## Calculated defect formation energy, maximum shift of a host atom and outward shift of the neighbours for point defects in crystals that contain niobium

For 13 point defects in crystals that contain niobium we have calculated the defect formation energy, maximum shift of a host atom and outward shift of the neighbours with PET-OMat-S, and the runs were done in UPET. The results are tabulated below.

```
crystal     crystal structure                                                                       defect  defect formation energy (eV)  max. shift of a host atom (Å)  mean outward shift of neighbours (Å)
Nb2Co9W                   R3m                                   Nb vacancy (site 2 of 2), cell of 35 atoms                           4.1                          0.100                                  -0.1
YNbBe2Si2               P-3m1  Be-on-Si antisite, +2% biaxial strain in the (0001) plane, cell of 24 atoms                           1.1                          0.078                                  -0.1
NbTl3Se2S2               Fmm2                             S-on-Tl antisite (6-fold site), cell of 32 atoms                           1.2                          1.165                                   0.3
TaNbVN3                  P3m1                                           V-on-Ta antisite, cell of 24 atoms                           0.0                          0.037                                   0.0
TaNb3PN3                   Pm                              P-on-N antisite (site 1 of 3), cell of 32 atoms                           1.2                          0.132                                   0.1
TaNb3N4                  Pmm2                                          Nb-on-Ta antisite, cell of 32 atoms                           0.1                          0.020                                   0.0
NbAlCo2               Heusler                                                 Nb vacancy, cell of 31 atoms                           2.5                          0.052                                   0.0
NbSbO4                 Pna2_1                                                 Sb vacancy, cell of 47 atoms                           4.5                          1.122                                   0.2
Li2TaNbO6                  R3                                                 Ta vacancy, cell of 39 atoms                          17.3                          0.630                                   0.3
Hf2TaNbN4                P3m1                                                 Nb vacancy, cell of 31 atoms                           1.8                          0.083                                   0.1
Ta2NbN3                   P-6                                   Ta vacancy (3-fold site), cell of 35 atoms                           3.5                          0.074                                   0.1
NbFeB                   P-62m                                    B vacancy (6-fold site), cell of 26 atoms                           2.2                          0.120                                   0.1
NbIr2BiS8                   –                            Ir vacancy (site 2 of 2), sheet, cell of 35 atoms                           3.5                          0.625                                   0.1
```

Of the crystals listed, the S-on-Tl antisite in NbTl3Se2S2 has the largest maximum shift of a host atom, at 1.165 Å, whilst the Nb-on-Ta antisite in TaNb3N4 has the smallest, at 0.020 Å. Taken across the table, the crystals with the larger maximum shift of a host atom mostly show the larger outward shift of the neighbours too.

It does not hold for the Nb vacancy in Nb2Co9W against the Ta vacancy in Ta2NbN3: maximum shift of a host atom 0.100 Å against 0.074 Å, but outward shift of the neighbours -0.1 Å against 0.1 Å, so the outward shift of the neighbours of the Nb vacancy in Nb2Co9W is smaller. Splitting the table, the 5 crystals that contain nitrogen average 0.069 Å in maximum shift of a host atom, and the rest average 0.487 Å.